## Calculated volume per atom and net spin moment per atom across crystals that contain oxygen

We run VASP with PBE+U on 17 crystals that contain oxygen and report their calculated volume per atom and net spin moment per atom in the table.

```
crystal	volume per atom (Å³)	net moment per atom (μB)
Ca5Co3Ge4O16 (P-1)	13.6	0.32
CrCoCuO4 (Cmcm)	11.2	0.57
CrTlSe2O8 (C2/m)	16.4	0.25
Mg2CoO3 (Immm)	9.6	0.00
RbNaMnO2 (Cccm)	17.2	0.00
KAl8Co3O17 (R3m)	10.9	0.00
Na3CoAg2O4 (Pmn2_1)	14.2	0.00
Mn7Fe4CuO16 (C222)	11.4	0.71
Li3Ni2BiO6 (C2/m)	10.1	0.33
KYV2O7 (P4/mmm)	13.2	0.00
MnAl4FeO8 (I-4m2)	10.1	0.07
Mn3GaNi2O8 (P2/c)	11.1	0.57
LiMn11O17 (R3m)	13.5	1.52
Cs2VMo3O12 (C2)	15.7	0.06
VWO4 (Pna2_1)	11.3	0.50
CaFeReO6 (Pc)	12.5	0.00
Mn3AgO6 (Cc)	13.8	1.00
```

In this table, the net spin moment per atom and the volume per atom show no clear relation. The mean net spin moment per atom reaches 0.65 μB among the 6 crystals that contain manganese and 0.18 μB among the rest.